### Young's modulus and minimum optical phonon frequency for a set of crystals that contain zinc

The Young's modulus and minimum optical phonon frequency of 7 crystals that contain zinc were computed with UPET 0.3.1, using PET-OMat-S, and are shown in the following table.

```
crystal           Young's modulus (GPa)  min. optical phonon at Γ (cm⁻¹)
YZn3C2 (P6/mmm)                      82                             −295
Mg2ZnCdTe4 (Pm)                      37                               31
ZnCo4Pb (P-6m2)                      81                              −91
ZnBe3Se2S2 (R3m)                    120                               67
MnZnS2 (P-3m1)                       43                               55
ZnCd3Te2Se2 (Cm)                     43                               31
ZnCu2GeSe4 (I-4)                     73                               60
```

The minimum optical phonon frequency ranges from −295 cm⁻¹ for YZn3C2 to 67 cm⁻¹ for ZnBe3Se2S2. Knowing the minimum optical phonon frequency of a crystal in this table tells little about its Young's modulus.

By convention, imaginary phonon frequencies are listed in the table as negative numbers. Any such entry indicates that the structure, as built here, is not stable.